For 10 crystals of space group R3m, the formation energy, volume per atom and density were calculated with the unnamed code at the r2SCAN+SOC level and are given in the table. Unlike the other columns, the mean atomic mass is not calculated but taken from the formula.

```json
[
  {"crystal": "ScBN2", "formation energy (eV/atom)": -0.7858, "mean atomic mass (u)": 20.9, "volume per atom (Å³)": 10.0, "density (g/cm³)": 3.5},
  {"crystal": "ZnAlSeN", "formation energy (eV/atom)": -0.7135, "mean atomic mass (u)": 46.3, "volume per atom (Å³)": 15.6, "density (g/cm³)": 4.9},
  {"crystal": "Nb2GaC", "formation energy (eV/atom)": -0.6327, "mean atomic mass (u)": 66.9, "volume per atom (Å³)": 14.4, "density (g/cm³)": 7.7},
  {"crystal": "Ta2GaC", "formation energy (eV/atom)": -0.6067, "mean atomic mass (u)": 110.9, "volume per atom (Å³)": 14.1, "density (g/cm³)": 13.0},
  {"crystal": "V2GaC", "formation energy (eV/atom)": -0.6017, "mean atomic mass (u)": 45.9, "volume per atom (Å³)": 11.7, "density (g/cm³)": 6.5},
  {"crystal": "ZnPbSeS", "formation energy (eV/atom)": -0.5760, "mean atomic mass (u)": 95.9, "volume per atom (Å³)": 28.3, "density (g/cm³)": 5.6},
  {"crystal": "ZnAlSbSe", "formation energy (eV/atom)": -0.5262, "mean atomic mass (u)": 73.3, "volume per atom (Å³)": 26.2, "density (g/cm³)": 4.6},
  {"crystal": "Ga3InBAs5", "formation energy (eV/atom)": -0.2090, "mean atomic mass (u)": 70.9, "volume per atom (Å³)": 22.1, "density (g/cm³)": 5.3},
  {"crystal": "Ga4BSb2As3", "formation energy (eV/atom)": -0.1814, "mean atomic mass (u)": 75.8, "volume per atom (Å³)": 23.0, "density (g/cm³)": 5.5},
  {"crystal": "Ga3InBSb5", "formation energy (eV/atom)": 0.0077, "mean atomic mass (u)": 94.4, "volume per atom (Å³)": 27.9, "density (g/cm³)": 5.6}
]
```

A larger volume per atom usually goes together with a higher formation energy in this table. ZnAlSeN has a larger volume per atom than V2GaC (15.6 Å³ against 11.7 Å³), but its formation energy is lower (-0.7135 eV/atom against -0.6017 eV/atom). For ZnPbSeS and Ga3InBSb5, the volume per atom is nearly the same (28.3 Å³, 27.9 Å³), whereas the formation energy is -0.5760 eV/atom for ZnPbSeS and 0.0077 eV/atom for Ga3InBSb5. With 0.0077 eV/atom, Ga3InBSb5 has the highest formation energy in the table, while ScBN2 has the lowest, -0.7858 eV/atom. The formation energy does not change monotonically along V2GaC -0.6017 eV/atom, Nb2GaC -0.6327 eV/atom, Ta2GaC -0.6067 eV/atom, although only one element is replaced by the members of its group.